**Effective electron mass, effective hole mass and minimum direct gap across crystals of two elements**

The following table gathers the effective electron mass, effective hole mass and minimum direct gap of 16 crystals of two elements. All values come from calculations with GLLB-SC, carried out in GPAW 26.7.0. The geometries entering these calculations come from a prior relaxation with PBEsol.

```
crystal     structure  electron mass (mₑ)  hole mass (mₑ)  minimum direct gap (eV)
ZnSe         wurtzite                0.13            0.30                      2.4
SnO2         I4_1/amd                0.28            4.19                      4.2
BAs       zinc blende                0.29            0.23                      3.9
Li3Sb        P6_3/mmc                0.30            0.49                      2.7
AlSb      zinc blende                0.35            0.22                      2.7
BeTe         wurtzite                0.35            0.37                      4.0
LiI          wurtzite                0.36            1.00                      7.4
Li2Te    antifluorite                0.36            0.53                      5.2
TlCl        rock salt                0.37            0.47                      4.1
Rb2Se    antifluorite                0.39            3.17                      5.4
KCl         rock salt                0.50            2.00                     10.0
CdF2           P6_222                0.74            1.86                      7.6
HfO2         I4_1/amd                0.74            1.14                      7.8
HfO2         P4_2/mnm                0.85            2.37                      7.0
CO2              Ima2                1.17            3.79                     10.9
NaN3             C2/m                1.37            2.01                      6.7
```

The table suggests that the minimum direct gap generally follows the effective hole mass: crystals whose effective hole mass is larger mostly have a minimum direct gap that is larger too. Looking closely, SnO2 and HfO2 (I4_1/amd) do not fit the pattern. The effective hole mass is 4.19 mₑ for SnO2 and 1.14 mₑ for HfO2 (I4_1/amd), while the minimum direct gap is 4.2 eV for SnO2 and 7.8 eV for HfO2 (I4_1/amd), so the minimum direct gap of SnO2 is smaller. We see the same kind of departure in Rb2Se and CdF2. Of the two, Rb2Se has the larger effective hole mass, with 3.17 mₑ against 1.86 mₑ for CdF2, and yet the minimum direct gap of Rb2Se, 5.4 eV, is smaller than that of CdF2, 7.6 eV. If we separate out the 4 crystals that contain oxygen, their mean effective hole mass comes to 2.87 mₑ, compared with 1.05 mₑ for the others. The effective hole mass ranges from 0.22 mₑ for AlSb up to 4.19 mₑ for SnO2.